**A comparison of maximum gap near the Fermi level, change in volume per atom and distance to the site's neighbours across point defects in crystals that contain silicon**

The table below lists the maximum gap near the Fermi level, change in volume per atom and distance to the site's neighbours of 7 point defects in crystals that contain silicon, all calculated with PBE in GPAW.

```
crystal      crystal structure                                                              defect  max. gap near the Fermi level (eV)  change in volume (%)  mean distance to neighbours (Å)
Cd4SiSnO8                F-43m                                                              25% In                                 0.2                   1.2                             2.28
Si3Sn                       R3                                          Al-doped, cell of 24 atoms                                 0.3                  -1.6                             2.53
SiGe                      Imm2  C-doped, −1.2% biaxial strain in the (110) plane, cell of 32 atoms                                 0.4                  -2.1                             2.02
SiGeO4                    Cmmm                                          Sb-doped, cell of 24 atoms                                 1.3                   8.4                             2.04
Si4GeC5                   P3m1                                          Sb-doped, cell of 40 atoms                                 1.7                   1.5                             2.07
BaSi6N8                   Imm2                                           S-doped, cell of 30 atoms                                 2.9                   2.6                             2.13
TiSi2GeN4O2                 P1                                                              25% Cl                                 3.0                   7.4                             2.32
```

There is no evident connection here between the maximum gap near the Fermi level and the distance to the site's neighbours. The distance to the site's neighbours ranges from 2.02 Å for C-doped SiGe to 2.53 Å for Al-doped Si3Sn. For the 4 entries that contain germanium, the mean distance to the site's neighbours comes to 2.11 Å. The other entries average 2.31 Å.